Here we turn to 7 crystals that contain beryllium, whose mean nearest-neighbour distance and formation energy were calculated with PET-OMat-S. All calculations were made in UPET, and the table below sets out the results.

| crystal | structure | mean nearest-neighbour distance (Å) | formation energy (eV/atom) |
|---|---|---|---|
| Sc2BeP2Se | P-6m2 | 2.34 | -0.914 |
| LiBeAgS2 | I-4m2 | 2.40 | -0.561 |
| BeHg2S3 | Imm2 | 2.28 | -0.385 |
| MnBe2 | P6_3/mmc | 2.17 | -0.299 |
| VBe12 | I4/mmm | 2.15 | -0.128 |
| BeCuP | P4/nmm | 2.26 | -0.064 |
| BeCu2 | cubic Laves | 2.47 | 0.351 |

The formation energy spans a range from -0.914 eV/atom for Sc2BeP2Se up to 0.351 eV/atom for BeCu2. For the crystals at hand, the formation energy does not follow the mean nearest-neighbour distance in any recognisable way.